The table below lists the heat capacity at 300 K, shear modulus and Debye temperature of 12 crystals that contain sodium, as calculated with PET-OMAD-S in UPET 0.3.1. These calculations leave open whether all the crystals can be made, since some of them have so far existed only on paper.

| crystal | isobaric heat capacity at 300 K (J/(K·mol of atoms)) | shear modulus (GPa) | elastic Debye temperature (K) |
|---|---|---|---|
| Na3LiTe2 (Pn-3m) | 26.13 | 8.38 | 178 |
| Na5Mg (P-62m) | 25.62 | 4.01 | 193 |
| Na2Te (antifluorite) | 25.46 | 9.51 | 186 |
| NaAg2 (cubic Laves) | 24.89 | 23.56 | 232 |
| Na2In2Se3S (Cm) | 24.78 | 24.56 | 260 |
| NaLi2Y3S6 (C2/m) | 24.38 | 29.00 | 355 |
| NaLi3Te2 (Pn-3m) | 23.87 | 9.94 | 198 |
| Na3LuY2S6 (C2/m) | 23.84 | 26.71 | 310 |
| NaLiSe (P4/nmm) | 23.61 | 20.66 | 317 |
| Na2LiY3S6 (C2/m) | 23.55 | 27.94 | 346 |
| NaLiNb2O6 (R3) | 19.94 | 37.47 | 428 |
| NaLiN2O6 (R-3) | 17.23 | 18.04 | 415 |

The two properties tend to move in opposite directions: where the Debye temperature is higher, the heat capacity at 300 K is usually lower. The tendency does not hold for Na2In2Se3S and NaLi3Te2. Here the crystal with the higher Debye temperature is Na2In2Se3S (260 K against 198 K), but the heat capacity at 300 K of Na2In2Se3S (24.78 J/(K·mol of atoms)) is higher than that of NaLi3Te2 (23.87 J/(K·mol of atoms)).

The highest heat capacity at 300 K in this set belongs to Na3LiTe2 (26.13 J/(K·mol of atoms)), and the lowest heat capacity at 300 K belongs to NaLiN2O6 (17.23 J/(K·mol of atoms)). If the crystals that contain lithium are taken separately, their 7 values of heat capacity at 300 K average 22.67 J/(K·mol of atoms), whereas the others average 24.92 J/(K·mol of atoms).